The table below lists the minimum optical phonon frequency, effective hole mass and transverse speed of sound of 14 crystals that contain nitrogen, calculated with GFN1-xTB in tblite 0.8.0.

\begin{tabular}{lrrrr}
\hline
crystal & structure & min. optical phonon at Γ (cm⁻¹) & hole mass (mₑ) & transverse speed of sound (km/s) \\
\hline
Si2PbN4 & P2\_1/m & 55 & 1.350 & 2.828 \\
ZrSi5N8 & Pm & 65 & 2.100 & 3.931 \\
Si2PbN4 & Imma & 82 & 1.735 & 4.261 \\
Si5SnN8 & Pm & 94 & 2.170 & 4.392 \\
InB3N4 & P-43m & 252 & 1.076 & 4.902 \\
Si2SnN4 & Imma & 141 & 0.807 & 5.303 \\
Si5SnN8 & F-43m & 169 & 0.729 & 5.321 \\
Si5SnN8 & R-3m & 184 & 0.738 & 6.047 \\
TiSi5N8 & R-3m & -85 & 0.797 & 6.368 \\
B5P4N & Cm & 189 & 0.279 & 6.876 \\
GaB4N5 & R3m & 135 & 2.777 & 7.054 \\
B4P3N & P-43m & 302 & 0.313 & 7.281 \\
B2PN & Pmn2\_1 & 209 & 0.407 & 7.737 \\
B4PN3 & P-43m & 457 & 0.557 & 8.582 \\
\hline
\end{tabular}

- There is a general tendency for the minimum optical phonon frequency to rise with the transverse speed of sound: a higher transverse speed of sound mostly goes with a higher minimum optical phonon frequency.
- Compare GaB4N5 with InB3N4: GaB4N5 has the higher transverse speed of sound (7.054 km/s against 4.902 km/s) but the lower minimum optical phonon frequency (135 cm⁻¹ against 252 cm⁻¹).
- The same is true of TiSi5N8 and Si5SnN8 (Pm). With a transverse speed of sound of 6.368 km/s, TiSi5N8 sits above Si5SnN8 (Pm) at 4.392 km/s, yet the minimum optical phonon frequency of TiSi5N8 (−85 cm⁻¹) is lower than that of Si5SnN8 (Pm) (94 cm⁻¹).
- The 4 crystals that contain phosphorus have a mean transverse speed of sound of 7.619 km/s, compared with 5.041 km/s for the others.
- Of the crystals in the table, B4PN3 has the highest transverse speed of sound (8.582 km/s) and Si2PbN4 (P2_1/m) the lowest transverse speed of sound (2.828 km/s).

Any negative entries in the phonon table should be read as imaginary frequencies. Where one appears, the structure is not stable in the form given.